**Layer spacing, mean nearest-neighbour distance and energy above the bulk of sheets that contain chlorine**

The layer spacing, mean nearest-neighbour distance and energy above the bulk of 9 sheets that contain chlorine are collected here. Each value is the result of a calculation with PET-OMat-S+D3(BJ) in UPET.

| crystal | form | layer spacing (Å) | mean nearest-neighbour distance (Å) | energy above the bulk (J/m²) |
|---|---|---|---|---|
| CdCl2 | 4 layers | 5.872 | 2.66 | 0.201 |
| CdHgCl4 | 2 layers | 5.877 | 2.67 | 0.202 |
| ZnCdCl4 | 3 layers | 5.868 | 2.51 | 0.206 |
| MgCl2 | 2 layers | 5.853 | 2.50 | 0.214 |
| ZrSnN2Cl2 | 2 layers | 9.438 | 2.31 | 0.238 |
| AlClO | 2 layers | 7.800 | 2.01 | 0.241 |
| NiBrCl | 2 layers | 5.833 | 2.44 | 0.292 |
| Sn2AsPCl2 | 2 layers | 6.456 | 2.43 | 0.309 |
| CuCl | 4 layers | 5.604 | 2.15 | 0.349 |

The mean nearest-neighbour distance mostly runs against the energy above the bulk. A higher energy above the bulk usually comes with a smaller mean nearest-neighbour distance. Compare NiBrCl with ZrSnN2Cl2. With 0.292 J/m² against 0.238 J/m², NiBrCl has the higher energy above the bulk. Its mean nearest-neighbour distance, however, is larger, at 2.44 Å against 2.31 Å. The tendency also fails for Sn2AsPCl2 and AlClO. With 0.309 J/m² against 0.241 J/m², Sn2AsPCl2 has the higher energy above the bulk, but its mean nearest-neighbour distance is larger: 2.43 Å compared with 2.01 Å for AlClO. The mean nearest-neighbour distance is largest for CdHgCl4, at 2.67 Å, and smallest for AlClO, at 2.01 Å.